For 8 crystals that contain germanium, I calculated Fermi velocity and mean nearest-neighbour distance with PBEsol in VASP, and the table collects them.

| crystal | structure | mean Fermi velocity (×10⁵ m/s) | mean nearest-neighbour distance (Å) |
|---|---|---|---|
| Co3Ge | Cu3Au type | 1.443 | 2.486 |
| PdGeO2 | R-3m | 2.490 | 2.028 |
| CoPdSiGe | P4mm | 3.367 | 2.410 |
| Sc2SiGe | Amm2 | 4.414 | 2.621 |
| InCdGe | half-Heusler | 8.514 | 2.878 |
| Li2CdGe | Heusler | 8.801 | 2.746 |
| Ge2O | CdI2 type | 9.728 | 2.291 |
| GeC | WC type | 10.126 | 2.227 |

For PdGeO2 the mean nearest-neighbour distance is 2.028 Å, the smallest in the set, whereas InCdGe reaches 2.878 Å, the largest. No clear trend links Fermi velocity to mean nearest-neighbour distance in this set.